## Maximum gap near the Fermi level and distance to the site's neighbours of point defects in crystals that contain boron

The table lists 16 point defects in crystals that contain boron with their maximum gap near the Fermi level and distance to the site's neighbours. All values were calculated with r2SCAN in GPAW 26.7.0.

```
crystal    crystal structure                      defect  max. gap near the Fermi level (eV)  mean distance to neighbours (Å)
B6P5N                     Cm                       20% S                                 0.8                           2.0168
Al2BP3                  P3m1                    8.33% Se                                 1.1                           2.4636
B2PN                     R3m  Ge-doped, cell of 52 atoms                                 0.4                           1.8502
B3Sb2As                 P3m1                     12.5% C                                 0.6                           1.7318
BAs              zinc blende                     3.7% Te                                 1.3                           2.2183
GaB2As3                 P3m1  Si-doped, cell of 24 atoms                                 0.2                           2.3699
B3AsP2                  Pmm2  Ge-doped, cell of 24 atoms                                 1.0                           2.2722
BP               zinc blende  As-doped, cell of 32 atoms                                 1.5                           2.0436
In2B3N5                 Imm2                       20% C                                 1.2                           1.7679
Al2B3N5                   Cm                     6.67% C                                 2.6                           1.5478
Al4BSbAs4                 Cm                    12.5% Zn                                 0.5                           2.4336
B5As2P3                 Imm2                     16.7% S                                 1.1                           2.0321
BN                  wurtzite   S-doped, cell of 36 atoms                                 4.6                           1.7948
B4SbAs3                   Cm                    16.7% Si                                 0.8                           2.0430
B6P                     R-3m  Pb-doped, cell of 28 atoms                                 1.7                           2.1410
BaAlBO3F2              P-62c                      25% La                                 7.0                           2.8205
```

Of all the crystals here, BaAlBO3F2 with 25% La has the largest distance to the site's neighbours: 2.8205 Å. At the other end sits Al2B3N5 with 6.67% C, with 1.5478 Å. Do not look for a pattern between maximum gap near the Fermi level and distance to the site's neighbours here. The table shows none.